Fermi velocity, density of states near the Fermi level and mean nearest-neighbour distance of selected crystals that contain lithium

Below are 12 crystals that contain lithium with their Fermi velocity, density of states near the Fermi level and mean nearest-neighbour distance. The values come from PBE+D3 calculations in CP2K.

| crystal | mean Fermi velocity (×10⁵ m/s) | DOS within 0.2 eV of the Fermi level (states/eV per atom) | mean nearest-neighbour distance (Å) |
|---|---|---|---|
| Li3Ag (Fm-3m) | 7.8 | 0.36 | 2.717 |
| LiSiGe (R3m) | 7.7 | 0.29 | 2.510 |
| LiAlAg2 (Heusler) | 12.5 | 0.26 | 2.702 |
| Li3Ga (Fm-3m) | 8.4 | 0.38 | 2.715 |
| LiCu (R-3m) | 8.9 | 0.33 | 2.542 |
| LiZn (R-3m) | 10.0 | 0.32 | 2.676 |
| LiGaAg2 (Heusler) | 12.3 | 0.27 | 2.715 |
| Li3Mg (Fm-3m) | 7.9 | 0.50 | 2.953 |
| Li3In (Fm-3m) | 8.7 | 0.39 | 2.848 |
| Li3Au (Fm-3m) | 7.7 | 0.30 | 2.638 |
| Li3Cd (Fm-3m) | 8.1 | 0.43 | 2.829 |
| Li3Zn (Fm-3m) | 7.7 | 0.44 | 2.743 |

On the whole, the mean nearest-neighbour distance is larger where the density of states near the Fermi level is higher. LiCu and LiGaAg2 go against this: LiCu has the higher density of states near the Fermi level (0.33 states/eV per atom against 0.27 states/eV per atom), yet its mean nearest-neighbour distance is smaller (2.542 Å against 2.715 Å). At 2.953 Å, the mean nearest-neighbour distance of Li3Mg is the largest in the table. That of LiSiGe, 2.510 Å, is the smallest.